# Table of density, bulk modulus, mean nearest-neighbour distance and Young's modulus for crystals of 5 elements

For 15 crystals of 5 elements, the table gives the density, bulk modulus, mean nearest-neighbour distance and Young's modulus as calculated with PET-MAD-S 1.6 in UPET.

| crystal | density (g/cm³) | bulk modulus (GPa) | mean nearest-neighbour distance (Å) | Young's modulus (GPa) |
|---|---|---|---|---|
| Li2SeC2SN2 (Pm) | 1.677 | 15.7 | 1.50 | 14.3 |
| Mg3Zn2Cd3Se3S5 (Cm) | 4.048 | 57.2 | 2.44 | 53.4 |
| AlGaCu2SeS3 (P1) | 4.304 | 75.4 | 2.29 | 83.7 |
| Ba2MgInSiGe (Cm) | 4.607 | 38.9 | 2.97 | 69.0 |
| Al2GaInSb2As2 (Pmm2) | 4.807 | 55.4 | 2.55 | 75.3 |
| Al2Ga4Sb2PN3 (Pm) | 4.828 | 77.9 | 2.07 | 88.5 |
| Li2HgSiTeSe3 (Cm) | 4.926 | 33.9 | 2.43 | 41.5 |
| Si6Ge4SnPbC4 (Pm) | 5.157 | 101.7 | 2.07 | 140.4 |
| AlGaIn4Sb2As4 (P3m1) | 5.307 | 53.0 | 2.58 | 66.2 |
| AlGaIn3Sb4As (Cm) | 5.366 | 47.5 | 2.65 | 62.6 |
| Si3Ge4SnPbC (Cm) | 5.483 | 71.8 | 2.29 | 95.1 |
| Ag2HgSnTe2S2 (Fmm2) | 6.093 | 45.2 | 2.58 | 33.8 |
| Sr2Pb2Bi2AsCl3 (Cm) | 6.182 | 29.5 | 2.96 | 27.6 |
| BaSrMgWO6 (F-43m) | 6.830 | 134.3 | 2.12 | 216.0 |
| ZrTiTa2Si3Ge (Pm) | 8.260 | 147.5 | 2.57 | 196.0 |

The bulk modulus ranges from 15.7 GPa for Li2SeC2SN2 to 147.5 GPa for ZrTiTa2Si3Ge. The bulk modulus and the Young's modulus mostly go up together in this table. Compare Mg3Zn2Cd3Se3S5 and Ba2MgInSiGe. The bulk modulus of Mg3Zn2Cd3Se3S5 is higher, 57.2 GPa against 38.9 GPa, but its Young's modulus is lower: 53.4 GPa against 69.0 GPa. The mean bulk modulus comes to 90.0 GPa for the 4 crystals that contain germanium, against 56.8 GPa for the rest.